This table contains calculated values of mean nearest-neighbour distance, ionisation energy and band gap for 14 films with (010) faces. The calculations used PBEsol and were carried out in VASP 6.6.1.

| crystal | crystal structure | film | mean nearest-neighbour distance (Å) | ionisation energy (eV) | band gap (eV) |
|---|---|---|---|---|---|
| CoAs2(010) | P2_1/c | 5.8 Å | 2.2657 | 4.91 | 0.222 |
| YNbO4(010) | P2/c | 10.8 Å | 1.9305 | 7.07 | 3.151 |
| Sn2Sb2Te5(010) | Cm | 12.4 Å | 2.8996 | 4.50 | 0.423 |
| KClO3(010) | – | 11 Å, O at the surface | 1.7388 | 6.79 | 5.150 |
| CaC2(010) | C2/c | 8.2 Å | 1.6667 | 5.30 | 1.907 |
| CsPbBr3(010) | Pnma | 4.5 Å | 2.9175 | 6.35 | 3.798 |
| Cd4Te2SeS(010) | Cm | 8.8 Å | 2.5925 | 5.52 | 1.381 |
| ZrO2(010) | Pnma | 8.0 Å | 1.9583 | 7.26 | 4.596 |
| AlInP2(010) | Pmc2_1 | 20.8 Å | 2.4099 | 5.34 | 1.347 |
| Bi2Sb2Te3S3(010) | Cm | 4.1 Å | 2.5817 | 5.03 | 1.444 |
| MgSiP2(010) | Pna2_1 | 4.0 Å | 2.2318 | 5.95 | 1.653 |
| AlInBSb3(010) | Cm | 8.3 Å | 2.4216 | 4.66 | 0.252 |
| Zn2SeS(010) | Pmc2_1 | 6.7 Å | 2.3294 | 5.61 | 1.845 |
| CsPbI3(010) | Pnma | 9.5 Å | 3.1805 | 5.67 | 2.696 |

Of all entries, KClO3(010) has the largest band gap, 5.150 eV, and CoAs2(010) the smallest, 0.222 eV. The data show a tendency for a larger band gap to go with a higher ionisation energy. Sn2Sb2Te5(010) and CoAs2(010) deviate from this tendency. Sn2Sb2Te5(010) has the larger band gap of the two (0.423 eV against 0.222 eV), yet its ionisation energy is lower than that of CoAs2(010) (4.50 eV against 4.91 eV). Averaged over the 3 crystals that contain oxygen, the band gap is 4.299 eV. Averaged over the rest, it is 1.543 eV.